Table of maximum gap near the Fermi level and maximum atomic spin moment for phosphorus-doped crystals

The table holds calculated maximum gap near the Fermi level and maximum atomic spin moment for 7 phosphorus-doped crystals. The method was HSE06, and the program was the unnamed code. Before these calculations, the structures had been relaxed with PBEsol.

| crystal | crystal structure | defect | max. gap near the Fermi level (eV) | max. spin moment of an atom (μB) |
|---|---|---|---|---|
| LuScSi2O7 | C2 | P-doped, cell of 33 atoms | 2.817 | 0.32 |
| TiSiGeSnO8 | Imm2 | P-doped, cell of 36 atoms | 2.031 | 0.39 |
| La5YO9 | Cm | P-doped, cell of 30 atoms | 2.386 | 0.48 |
| CsRbIn2Te4 | C2 | P-doped, cell of 32 atoms | 1.117 | 0.41 |
| La3FeO6 | R3 | P-doped, cell of 30 atoms | 1.477 | 3.92 |
| CdSO4 | Pmn2_1 | P-doped, cell of 24 atoms | 2.600 | 0.34 |
| HfTiO4 | P2_1/m | P-doped, cell of 48 atoms | 1.864 | 0.41 |

P-doped La3FeO6 has the largest maximum atomic spin moment in the table, 3.92 μB. The smallest maximum atomic spin moment belongs to P-doped LuScSi2O7, with 0.32 μB. As a rule, the maximum atomic spin moment is smaller in the crystals whose maximum gap near the Fermi level is larger. The rule is not strict. The trend fails for P-doped La5YO9 and P-doped CsRbIn2Te4. Their maximum gap near the Fermi level values are 2.386 eV and 1.117 eV. Their maximum atomic spin moment values are 0.48 μB and 0.41 μB. The maximum atomic spin moment of P-doped La5YO9 is larger, although its maximum gap near the Fermi level is larger.